### Comparing Debye temperature and elastic constant C12 across crystals of space group R-3m

We calculated Debye temperature and elastic constant C12 for 11 crystals of space group R-3m. The method was PBEsol and the program was VASP 6.6.1. The results are collected in the table below.

```
crystal,elastic Debye temperature (K),C12 (GPa)
NaSbSe2,243,24
Rb4HgP2,142,10
NaSbTe2,191,18
NaRhO2,510,92
Si5PbN8,889,132
YOF,507,105
AlInCu2O4,424,86
LaTlS2,213,28
NaSbS2,314,28
Ca3La3CdPb,192,23
AlSbN2,475,106
```

On the whole, a higher Debye temperature goes with a higher elastic constant C12 in this table. A few crystals may not follow this. Not every pair fits. Compare NaRhO2 (Debye temperature 510 K, elastic constant C12 92 GPa) with AlSbN2 (Debye temperature 475 K, elastic constant C12 106 GPa). The Debye temperature is higher for NaRhO2, and yet the elastic constant C12 is lower. For the Debye temperature, the two ends of the range are Si5PbN8 and Rb4HgP2. Si5PbN8 sits at the top with 889 K, and Rb4HgP2 sits at the bottom with 142 K.